**Net spin moment per atom, degree of spin polarisation near the Fermi level and density of states near the Fermi level for crystals that contain ruthenium**

The table lists net spin moment per atom, degree of spin polarisation near the Fermi level and density of states near the Fermi level for 13 crystals that contain ruthenium, calculated with r2SCAN in VASP 6.6.1. Structures: relaxed with PBEsol prior to these calculations.

```
crystal     structure  net moment per atom (μB)  degree of spin polarisation (%)  DOS within 0.2 eV of the Fermi level (states/eV per atom)
Cd6PtRuC2      P4/mmm                      0.17                               27                                                      0.435
MnAl2Pt4Ru       R-3m                      0.59                               14                                                      0.692
GaRu3           Fm-3m                      0.61                               29                                                      0.910
Ta4CoRuMo2       R-3m                      0.16                               43                                                      0.335
RuRe        CsCl type                      0.53                               14                                                      1.299
HfRuPb2O6        I4/m                      0.20                              100                                                      0.279
Co3Ru        P6_3/mmc                      1.40                               16                                                      1.168
Co3NiPtRu5       P4mm                      0.54                                8                                                      1.135
Co3RuSi3Ge         R3                      0.15                               57                                                      0.407
TaCoNiRu         Pmmm                      0.35                               38                                                      0.590
Fe2RuPb       Heusler                      1.71                               55                                                      0.887
ScRuBi2O6      P4/mmm                      0.13                               68                                                      0.269
CoRu        CsCl type                      1.71                               14                                                      1.261
```

Density of states near the Fermi level: maximum 1.299 states/eV per atom (RuRe), minimum 0.269 states/eV per atom (ScRuBi2O6). In most cases, the higher the degree of spin polarisation near the Fermi level, the lower the density of states near the Fermi level. Against the tendency: degree of spin polarisation near the Fermi level 55 % for Fe2RuPb and 27 % for Cd6PtRuC2, density of states near the Fermi level 0.887 states/eV per atom and 0.435 states/eV per atom. The density of states near the Fermi level of Fe2RuPb is thus higher despite its higher degree of spin polarisation near the Fermi level.